We calculated the Drude plasma energy, basal-plane product of resistivity and mean free path and formation energy for 6 crystals of two elements with PBE in GPAW, and the results are listed below.

```
crystal  structure  Drude plasma energy (eV)  basal-plane product of resistivity and mean free path (×10⁻¹⁶ Ω m²)  formation energy (eV/atom)
YC2         I4/mmm                     6.575                                                                6.006                       1.508
TaW2        I4/mmm                     6.531                                                                9.621                      −0.106
Al2Cu       I4/mcm                     8.853                                                                7.928                      −0.162
Zr2Zn       I4/mmm                     4.217                                                                9.224                      −0.177
WC         WC type                     3.148                                                               25.168                      −0.220
Al3Co       P4/mmm                     6.180                                                                9.938                      −0.265
```

- The formation energy runs from −0.265 eV/atom for Al3Co up to 1.508 eV/atom for YC2.
- As a general tendency, the basal-plane product of resistivity and mean free path is smaller where the formation energy is higher.
- TaW2 and Al2Cu go against this. With −0.106 eV/atom, TaW2 has the higher formation energy (for Al2Cu it is −0.162 eV/atom), but the basal-plane product of resistivity and mean free path of TaW2, 9.621 ×10⁻¹⁶ Ω m², is larger than that of Al2Cu, 7.928 ×10⁻¹⁶ Ω m².